We calculate the band gap and formation energy of 11 crystals of space group P4/nmm that contain oxygen. We use r2SCAN and run the calculations in GPAW. The table below shows the results. The formula fixes the mean atomic mass. The calculations do not produce it.

| crystal | mean atomic mass (u) | band gap (eV) | formation energy (eV/atom) |
|---|---|---|---|
| CrWSbO | 93.40 | 0.00 | -0.6818 |
| CrWPO | 70.70 | 0.00 | -0.9600 |
| CrWAsO | 81.69 | 0.00 | -0.8485 |
| WMoO6 | 46.97 | 0.46 | -2.1793 |
| CuBiSeO | 91.87 | 0.55 | -0.7170 |
| WO3 | 57.96 | 0.93 | -2.3151 |
| ZrSO | 46.43 | 1.20 | -2.8015 |
| BaNaZrBiO6 | 55.65 | 2.08 | -2.4129 |
| BaNaHfBiO6 | 64.38 | 2.14 | -2.4193 |
| KLaTiO4 | 41.41 | 2.91 | -3.2537 |
| YClO | 46.79 | 5.61 | -3.4500 |

The 5 crystals that contain tungsten have a mean band gap of 0.28 eV. The others have a mean of 2.42 eV. The table shows a trend. The formation energy is usually lower in crystals whose band gap is larger. An exception is CuBiSeO against CrWPO. Its band gap is larger (0.55 eV against 0.00 eV), yet its formation energy is higher (-0.7170 eV/atom against -0.9600 eV/atom).